We calculated the surface energy and work function of 11 films with (0001) faces with LDA. The calculations used VASP. The table gives the results.

```
crystal       crystal structure    film  surface energy (J/m²)  work function (eV)
TaSi(0001)             P6_3/mmc  14.8 Å                  1.589               4.956
Te(0001)                 P3_121   4.0 Å                  0.701               4.317
Pb(0001)                    hcp  17.5 Å                  0.415               4.055
Ge(0001)                    hcp   7.5 Å                  0.698               4.569
Mg3Sn(0001)            P6_3/mmc   5.1 Å                  0.627               3.975
Al3Ni2(0001)              P-3m1  19.7 Å                  1.901               4.370
MoSi2(0001)              P6_222  10.9 Å                  2.354               4.498
Ni3Sn(0001)            P6_3/mmc   4.2 Å                  1.754               4.948
Mn3Ga(0001)            P6_3/mmc   4.0 Å                  2.086               5.169
LiHg3(0001)            P6_3/mmc   7.1 Å                  0.637               4.365
Tl3Pb(0001)            P6_3/mmc  11.2 Å                  0.415               4.024
```

A trend links the two properties. When the surface energy is higher, the work function is usually larger as well. An exception is MoSi2(0001). Its surface energy of 2.354 J/m² is higher than the 1.589 J/m² of TaSi(0001). Its work function of 4.498 eV is smaller than the 4.956 eV of TaSi(0001). Likewise, Al3Ni2(0001) has a higher surface energy than Ge(0001) (1.901 J/m² vs. 0.698 J/m²) but a smaller work function (4.370 eV vs. 4.569 eV).